Here the calculated density, effective electron mass, minimum direct gap and effective hole mass are shown for 12 crystals that contain selenium. The values come from PBE calculations carried out in VASP.

| crystal | structure | density (g/cm³) | electron mass (mₑ) | minimum direct gap (eV) | hole mass (mₑ) |
|---|---|---|---|---|---|
| Zn6TeSe5 | P3m1 | 5.15 | 0.08 | 0.38 | 0.3 |
| Sb2As2Te5Se | Pm | 5.92 | 0.25 | 0.38 | 0.1 |
| Li2HfWSe6 | R3 | 6.28 | 0.83 | 0.47 | 0.9 |
| ZnCd2Se3 | I-4m2 | 5.28 | 0.06 | 0.60 | 0.2 |
| Y4MgZnSe8 | F-43m | 4.58 | 0.22 | 0.69 | 0.4 |
| Al2Cu2TeSe3 | C2 | 4.79 | 0.11 | 0.81 | 0.3 |
| ZnGa2Se4 | I-42m | 4.97 | 0.12 | 1.00 | 0.3 |
| Zn4TeSe2S | I-4 | 4.99 | 0.10 | 1.15 | 0.2 |
| Cd3Pb2TeSe4 | Cm | 5.73 | 0.30 | 1.15 | 0.4 |
| Mg3Cd3Te5Se | P3m1 | 4.57 | 0.12 | 1.16 | 0.3 |
| Zn6Se5S | P3m1 | 4.92 | 0.11 | 1.22 | 0.3 |
| Zn6SeS5 | P3m1 | 4.21 | 0.15 | 1.47 | 0.4 |

The crystals Y4MgZnSe8 and Mg3Cd3Te5Se have nearly the same density, 4.58 g/cm³ and 4.57 g/cm³, but clearly different values of the minimum direct gap, 0.69 eV and 1.16 eV. As a general tendency, the density and the minimum direct gap move in opposite directions: crystals whose density is higher usually have a smaller minimum direct gap. Y4MgZnSe8 and Zn4TeSe2S are one counterexample. The density of Zn4TeSe2S (4.99 g/cm³) is higher than that of Y4MgZnSe8 (4.58 g/cm³), but the minimum direct gap of Zn4TeSe2S (1.15 eV) is larger than that of Y4MgZnSe8 (0.69 eV). If only the 3 crystals that contain sulfur are considered, the mean minimum direct gap is 1.28 eV. The remaining crystals give a mean of 0.74 eV. The calculations describe the crystals as given, but they do not establish that all of them can be made. Some have so far existed only on paper.